We calculated the distance to the site's neighbours and change in volume per atom of 11 point defects in crystals that contain silver with MACE-MPA-0 in MACE. The results are collected in the table.

| crystal | crystal structure | defect | mean distance to neighbours (Å) | change in volume (%) |
|---|---|---|---|---|
| AgPtRu2 | P3m1 | 16.7% Au | 2.855 | 2.3 |
| Na3Ag2F5 | Immm | 20% O | 2.389 | -2.4 |
| AlAg | P3m1 | Pb-doped, cell of 32 atoms | 3.013 | 1.8 |
| AgHgAsS3 | Cc | 16.7% Li | 2.522 | -0.6 |
| K3Ag3As2 | R-3m | Ge-doped, cell of 32 atoms | 2.607 | 0.6 |
| TiAl4Ag2Mo | P4/mmm | Ta-doped, cell of 32 atoms | 2.777 | 1.0 |
| SrAg2Ge2 | I4/mmm | Ba-doped, cell of 25 atoms | 3.517 | 1.3 |
| In6Ni5Ag | Pmmm | 8.33% Cd | 2.736 | 0.1 |
| GaAgO2 | P6_3/mmc | 25% Sn | 2.170 | 6.7 |
| CsIn2Ag2As3 | P-4m2 | 25% Sn, −0.75% biaxial strain in the (001) plane | 3.006 | 0.9 |
| Li3Ag5 | P3m1 | 20% Zn | 2.867 | -1.6 |

The distance to the site's neighbours ranges from 2.170 Å for GaAgO2 with 25% Sn to 3.517 Å for Ba-doped SrAg2Ge2. A plot of the distance to the site's neighbours against the change in volume per atom would show no clear trend for this set.